The table below lists the volume per atom and formation energy of 6 crystals that contain caesium, calculated with PBE in GPAW 26.7.0.

\begin{tabular}{lrr}
\hline
crystal & volume per atom (Å³) & formation energy (eV/atom) \\
\hline
CsGaSe3 (P2\_1/c) & 35.61 & -0.81 \\
Cs4SnPI3 (P-6m2) & 58.78 & -1.06 \\
Cs2Zn3SN2 (P6/mmm) & 30.66 & -0.11 \\
CsGa3 (I-4m2) & 27.48 & -0.16 \\
Cs2ScInBr6 (Fm-3m) & 39.90 & -1.69 \\
CsRbGa2S4 (C2) & 31.86 & -1.05 \\
\hline
\end{tabular}

The largest volume per atom belongs to Cs4SnPI3, and the smallest to CsGa3. As a rule, the formation energy goes down as the volume per atom goes up, though not in every case.

CsGaSe3 and CsRbGa2S4 go against this: CsGaSe3 has a volume per atom of 35.61 Å³ and CsRbGa2S4 one of 31.86 Å³, but the formation energy is −0.81 eV/atom for CsGaSe3 and −1.05 eV/atom for CsRbGa2S4, so that of CsGaSe3 is higher. Splitting the table helps here: 3 crystals contain gallium, with a mean volume per atom of 31.65 Å³, against 43.11 Å³ for the others.